**Mean nearest-neighbour distance, elastic constant C44 and transverse speed of sound computed for crystals that contain silver**

Here are 16 crystals that contain silver with their mean nearest-neighbour distance, elastic constant C44 and transverse speed of sound. The values were calculated with SevenNet-0, using SevenNet.

```
crystal      structure  mean nearest-neighbour distance (Å)  C44 (GPa)  transverse speed of sound (km/s)
Cu2AgRu           P3m1                                2.585         13                              1.55
AlAgRhRu         F-43m                                2.694         18                              1.15
NiAgRu2           P4mm                                2.587         71                              1.95
Al4Ni3Ag          R-3m                                2.586         59                              2.53
YAgSeO             R3m                                2.497         20                              1.75
ScAgF4            R-3m                                2.178         12                              1.68
CoAg2        CdI2 type                                2.725         17                              1.69
Ag2AuSn           P3m1                                2.892          8                              0.76
ScAg         CsCl type                                2.984         22                              1.47
ZnNiAg           P-62m                                2.497         36                              1.41
InAg2Ge         P4/mmm                                3.036          1                              0.54
ScAgS2            P3m1                                2.533         11                              1.96
InAgAu2          I-4m2                                2.966          2                              0.57
AlCo2Ag          P-6m2                                2.566         48                              2.39
VAg3        Cu3Au type                                2.900         42                              1.83
Al4AgRhRu2        R-3m                                2.560         42                              2.34
```

The elastic constant C44 is highest for NiAgRu2 (71 GPa) and lowest for InAg2Ge (1 GPa). As a rough guide, the crystals whose transverse speed of sound is higher are mostly also the ones whose elastic constant C44 is higher. Compare ScAgS2 with ZnNiAg: the transverse speed of sound is 1.96 km/s for ScAgS2 and 1.41 km/s for ZnNiAg, so ScAgS2 has the higher transverse speed of sound. Even so, its elastic constant C44 of 11 GPa is lower than the 36 GPa of ZnNiAg. With a transverse speed of sound of 1.95 km/s, NiAgRu2 is very close to ScAgS2 at 1.96 km/s. Even so, the elastic constant C44 of NiAgRu2 is 71 GPa, clearly apart from the 11 GPa of ScAgS2.